### Formation energies of crystals that contain antimony

Below are the formation energies of 8 crystals that contain antimony. We calculated them with PBEsol, using GPAW 26.7.0. The mean atomic mass is not a calculated result. It follows directly from the formula.

| crystal | structure | formation energy (eV/atom) | mean atomic mass (u) |
|---|---|---|---|
| K3SbO4 | P2/c | -1.605 | 37.88 |
| CuSbSe2O8 | Pm | -0.678 | 39.27 |
| BaNaCeSbO6 | F-43m | -2.450 | 51.82 |
| InBSbAs | Pmm2 | 0.294 | 80.58 |
| BiSbS3 | Pnma | -0.357 | 85.38 |
| LiPd2Sb | Heusler | -0.611 | 85.39 |
| In6Sb5As | Cm | -0.099 | 114.39 |
| AgSb2 | P2_1/c | 0.108 | 117.13 |

- On the whole, a crystal with a higher formation energy also has a higher mean atomic mass. This is a tendency, not a law.
- InBSbAs and LiPd2Sb break the pattern. With 0.294 eV/atom against -0.611 eV/atom, InBSbAs has the higher formation energy. Its mean atomic mass of 80.58 u is lower than the 85.39 u of LiPd2Sb.
- The mean formation energy is -1.578 eV/atom for the 3 crystals that contain oxygen, and -0.133 eV/atom for the rest.
- The formation energy ranges from -2.450 eV/atom for BaNaCeSbO6 to 0.294 eV/atom for InBSbAs.